# Computed formation energy and mean nearest-neighbour distance across crystals that contain hafnium

What follows is a table of formation energy and mean nearest-neighbour distance for 17 crystals that contain hafnium, computed with PBEsol in VASP. Mean atomic masses are taken from the formulas rather than calculated.

| crystal | structure | formation energy (eV/atom) | mean nearest-neighbour distance (Å) | mean atomic mass (u) |
|---|---|---|---|---|
| Zr2HfTiO8 | P-1 | −3.4226 | 2.01 | 44.7 |
| Zr2HfNbO8 | I-4 | −3.2830 | 2.03 | 48.5 |
| Ba2HfNbO6 | R-3m | −3.2522 | 2.22 | 64.2 |
| Ba4HfNb3O12 | Im-3m | −3.0875 | 2.21 | 59.9 |
| BaHf2SnO6 | Pmm2 | −3.0633 | 2.15 | 70.9 |
| HfPbO3 | Pnma | −2.6631 | 2.17 | 86.7 |
| HfSnO4 | Cm | −2.6155 | 1.99 | 60.2 |
| HfGa4Si2GeO14 | Cm | −2.3396 | 1.75 | 36.8 |
| Hf4CrCN4 | R3m | −1.5172 | 2.20 | 83.4 |
| Hf2SiN4 | Cc | −1.4965 | 1.87 | 63.0 |
| HfTa2N3 | P-6m2 | −1.2533 | 2.23 | 97.1 |
| HfVCN | P3m1 | −1.0394 | 2.13 | 63.9 |
| Hf4Al2CN | P-3m1 | −0.9776 | 2.41 | 99.2 |
| SrHfCl2 | P-3m1 | −0.9610 | 2.79 | 84.3 |
| Hf2Al3C4 | P6_3/mmc | −0.5474 | 2.09 | 54.0 |
| ZrHfMo2Si4 | Pmm2 | −0.3906 | 2.60 | 71.7 |
| MgHfH3 | Cmcm | −0.2405 | 1.95 | 41.2 |

For HfGa4Si2GeO14 the mean nearest-neighbour distance is 1.75 Å, the smallest in the set, whereas SrHfCl2 reaches 2.79 Å, the largest. Crystals with a larger mean nearest-neighbour distance mostly have a higher mean atomic mass as well, though not in every case.

Against the tendency, Zr2HfNbO8 and Hf2SiN4 stand the other way round in mean atomic mass: Zr2HfNbO8 has the larger mean nearest-neighbour distance (2.03 Å vs. 1.87 Å), but a mean atomic mass of 48.5 u, which is lower than 63.0 u. There is also a mismatch between Ba2HfNbO6 and HfPbO3. With 2.22 Å, Ba2HfNbO6 has a larger mean nearest-neighbour distance than HfPbO3 at 2.17 Å, and still the mean atomic mass of Ba2HfNbO6, 64.2 u, is lower than the 86.7 u found for HfPbO3.